### Calculated ionisation energy, electron affinity and band gap for films with (11-20) faces

This file covers 18 films with (11-20) faces. Their ionisation energy, electron affinity and band gap are results of calculations with PBEsol in Quantum ESPRESSO 7.5, not measured values.

\begin{tabular}{lrrrrr}
\hline
crystal & crystal structure & film & ionisation energy (eV) & electron affinity (eV) & band gap (eV) \\
\hline
B10As2P3N5(11-20) & – & 7 Å, As at the surface & 4.8 & 4.6 & 0.2 \\
ScAlN2(11-20) & – & 8 Å, Al at the surface & 3.7 & 3.1 & 0.6 \\
Al3In2B5N10(11-20) & – & 7 Å, In at the surface & 4.1 & 3.4 & 0.7 \\
CsKPtC2(11-20) & – & 10 Å, Cs at the surface & 2.0 & 1.1 & 0.9 \\
Ga3In2SbAs4(11-20) & R3m & 8.4 Å & 4.9 & 4.0 & 0.9 \\
SnPbTeSe(11-20) & R3m & 4.4 Å & 4.7 & 3.6 & 1.1 \\
Pb5Te4Se(11-20) & R-3m & 4.5 Å & 4.7 & 3.6 & 1.1 \\
GaAgO2(11-20) & P3m1 & 4.7 Å & 6.2 & 5.0 & 1.1 \\
YScIn2N4(11-20) & – & 7 Å, Y at the surface & 4.2 & 3.0 & 1.2 \\
Pb5TeSe2S2(11-20) & R-3m & 4.3 Å & 4.8 & 3.3 & 1.5 \\
Ga2InSbP2(11-20) & P3m1 & 4.1 Å & 5.3 & 3.8 & 1.6 \\
AlGaHgO4(11-20) & R3m & 6.3 Å & 6.6 & 4.9 & 1.7 \\
ZnCdSeS(11-20) & R3m & 8.1 Å & 5.9 & 4.1 & 1.7 \\
Zn3HgS4(11-20) & P3m1 & 7.7 Å & 6.0 & 4.1 & 1.9 \\
SrGeTeO6(11-20) & P312 & 5.1 Å & 6.1 & 4.1 & 2.0 \\
Al2GaN3(11-20) & P3m1 & 7.8 Å & 5.6 & 3.6 & 2.0 \\
Al4AsP3(11-20) & R3m & 3.9 Å & 5.9 & 3.8 & 2.1 \\
AlGaO3(11-20) & R3m & 6.2 Å & 6.8 & 4.5 & 2.4 \\
\hline
\end{tabular}

Within the table, the band gap is largest for AlGaO3(11-20), at 2.4 eV, and smallest for B10As2P3N5(11-20), at 0.2 eV. Crystals with a larger band gap tend to have a higher ionisation energy as well, although the relation is not strict. The tendency does not hold for Al2GaN3(11-20) and GaAgO2(11-20). Although the band gap of Al2GaN3(11-20) is larger (2.0 eV compared with 1.1 eV), its ionisation energy, 5.6 eV, is lower than that of GaAgO2(11-20), 6.2 eV. The mean band gap is 0.9 eV for the 5 crystals that contain nitrogen and 1.5 eV for the rest of the table.